Computed minimum optical phonon frequency and minimum direct gap: crystals of two elements

For 8 crystals of two elements, minimum optical phonon frequency and minimum direct gap were calculated with PBE in CP2K 2026.2 and are tabulated below.

| crystal | min. optical phonon at Γ (cm⁻¹) | minimum direct gap (eV) |
|---|---|---|
| ZrS2 (P4_2/nmc) | -59.32 | 0.902 |
| SnSe2 (I-42d) | 34.45 | 1.276 |
| LiBr (wurtzite) | 44.38 | 4.742 |
| AlAs (wurtzite) | 71.92 | 1.684 |
| SiGe (P-6m2) | 72.59 | 0.541 |
| La2O3 (P-3m1) | 98.66 | 3.962 |
| TiO2 (I4_1/amd) | 108.35 | 2.399 |
| Li3Bi (Fm-3m) | 161.32 | 0.934 |

Of all entries, LiBr has the largest minimum direct gap, at 4.742 eV, and SiGe the smallest, at 0.541 eV. No clear link between the minimum optical phonon frequency and the minimum direct gap appears here. Negative frequencies in the table denote imaginary modes, so the structure is not stable in this form.